The substitution energy, change in volume per atom and maximum gap near the Fermi level of 6 sodium-doped crystals appear in the table that follows. They come from calculations with r2SCAN, carried out in the unnamed code.

```
crystal  crystal structure                                                             defect  substitution energy (eV)  change in volume (%)  max. gap near the Fermi level (eV)
LiTaO3                 R3c                                         Na-doped, cell of 40 atoms                     0.675                   2.0                                4.24
MgO2                  Pa-3                                         Na-doped, cell of 48 atoms                     4.374                   1.6                                4.47
Ta2O5                 Cmmm                                         Na-doped, cell of 28 atoms                    12.622                   1.4                                1.46
CsCaH3                R-3m  Na-doped, −1% biaxial strain in the (111) plane, cell of 35 atoms                     3.899                   0.4                                3.45
Ag3SO4F              P-43m                                         Na-doped, cell of 36 atoms                    −3.470                  −0.7                                1.34
BaTiO3                 R3m                                         Na-doped, cell of 45 atoms                     5.110                  −1.2                                2.74
```

As a general tendency, where the change in volume per atom is larger, the maximum gap near the Fermi level is larger too. This does not hold for every pair. Although the change in volume per atom of Na-doped LiTaO3 (2.0 %) is larger than that of Na-doped MgO2 (1.6 %), the maximum gap near the Fermi level of Na-doped LiTaO3 is smaller: 4.24 eV against 4.47 eV. At one end of the range of maximum gaps near the Fermi level stands Na-doped MgO2, with 4.47 eV. At the other end is Na-doped Ag3SO4F, with 1.34 eV. The defects are neutral, and their energies are for atoms exchanged with the pure elements.